Below are 12 films with (110) faces with their work function and density of states near the Fermi level, each calculated with LDA using Quantum ESPRESSO 7.5. Geometries were relaxed with r2SCAN in a preceding step.

```
crystal       crystal structure    film  work function (eV)  DOS within 0.2 eV of the Fermi level (states/eV per atom)
RhO2(110)                rutile  12.7 Å                6.80                                                       0.74
LaB6(110)                 Pm-3m   8.8 Å                5.09                                                       0.31
Ta(110)                     bcc  11.6 Å                4.98                                                       1.39
NiSi(110)                 P2_13   9.5 Å                4.92                                                       0.41
WAs(110)                 I4_1md   7.1 Å                4.78                                                       0.58
MgIr2Si(110)            Heusler   8.4 Å                4.76                                                       0.50
TiRu2Si(110)            Heusler  18.9 Å                4.68                                                       0.26
LiRh2As(110)            Heusler   8.3 Å                4.35                                                       0.54
TaMoN(110)               P4/nmm  10.8 Å                4.12                                                       0.39
TiMoN(110)               I4_1md   7.4 Å                3.82                                                       0.89
TiH2(110)              fluorite  13.9 Å                3.57                                                       0.54
ScS(110)              rock salt   9.1 Å                3.34                                                       0.76
```

No clear trend links density of states near the Fermi level and work function across these crystals. The work function ranges from 3.34 eV for ScS(110) to 6.80 eV for RhO2(110).